## Calculated maximum atomic spin moments of crystals of four elements

The table lists the maximum atomic spin moments of 11 crystals of four elements, calculated with PBE+U in GPAW. These calculations start from structures relaxed with another method, PBEsol. Values of mean atomic mass follow from each formula and are not outputs of the calculations.

| crystal | max. spin moment of an atom (μB) | mean atomic mass (u) |
|---|---|---|
| La2AlRuO6 (R-3) | 0.7 | 50.2 |
| ZrHfV2O8 (C222) | 1.0 | 41.6 |
| CaLaNi2O6 (Fm-3m) | 1.2 | 39.2 |
| Sr2VSbO6 (P4/mmm) | 1.7 | 44.4 |
| ZnCoSeO (P3m1) | 2.6 | 54.8 |
| ZnCoSO (P3m1) | 2.6 | 43.1 |
| Li4NbCo3O8 (R-3m) | 2.8 | 26.6 |
| Cs2NaCoF6 (R-3m) | 3.3 | 46.2 |
| LaFeBiO (P4/nmm) | 3.3 | 104.9 |
| LaSc2FeO6 (I-42m) | 4.1 | 38.1 |
| La2AlFeO6 (P4/mmm) | 4.2 | 45.7 |

No clear tendency links the maximum atomic spin moment of these crystals to their mean atomic mass. The largest maximum atomic spin moment in the table belongs to La2AlFeO6 (4.2 μB), the smallest to La2AlRuO6 (0.7 μB). The mean maximum atomic spin moment is 3.9 μB among the 3 crystals that contain iron and 2.0 μB among the others.